### Results for crystals that contain barium: volume per atom, Poisson's ratio and Debye temperature

For 10 crystals that contain barium, the volume per atom, Poisson's ratio and Debye temperature were calculated with PET-OMAD-S using UPET, and the results are given below.

\begin{tabular}{lrrr}
\hline
crystal & volume per atom (Å³) & Poisson's ratio & elastic Debye temperature (K) \\
\hline
BaSrCu4O4 (I-4m2) & 15.27 & 0.3536 & 274 \\
BaPbO3 (cubic perovskite) & 15.85 & 0.2635 & 358 \\
Ba2WMoO8 (I-4) & 16.50 & 0.3202 & 271 \\
BaWO4 (I4\_1/a) & 16.54 & 0.3212 & 255 \\
Ba3CdF8 (Pm-3m) & 17.67 & 0.3677 & 255 \\
BaAl2Ga2 (Fmmm) & 22.40 & 0.2806 & 268 \\
Ba2CuBrO2 (R-3m) & 25.51 & 0.3636 & 186 \\
BaAlSi (P-6m2) & 26.87 & 0.1959 & 328 \\
Ba3PbSe4 (Pm-3m) & 33.70 & 0.2792 & 194 \\
Ba4BiSb (P4/mmm) & 42.19 & 0.2486 & 147 \\
\hline
\end{tabular}

Most crystals with a higher Debye temperature show a smaller volume per atom, although the pattern is not strict. BaAlSi has a higher Debye temperature than BaWO4 (328 K against 255 K), yet its volume per atom is larger: 26.87 Å³ against 16.54 Å³.

The largest volume per atom in the table belongs to Ba4BiSb (42.19 Å³), the smallest to BaSrCu4O4 (15.27 Å³). The 5 crystals that contain oxygen have a mean volume per atom of 17.93 Å³, the others a mean of 28.57 Å³.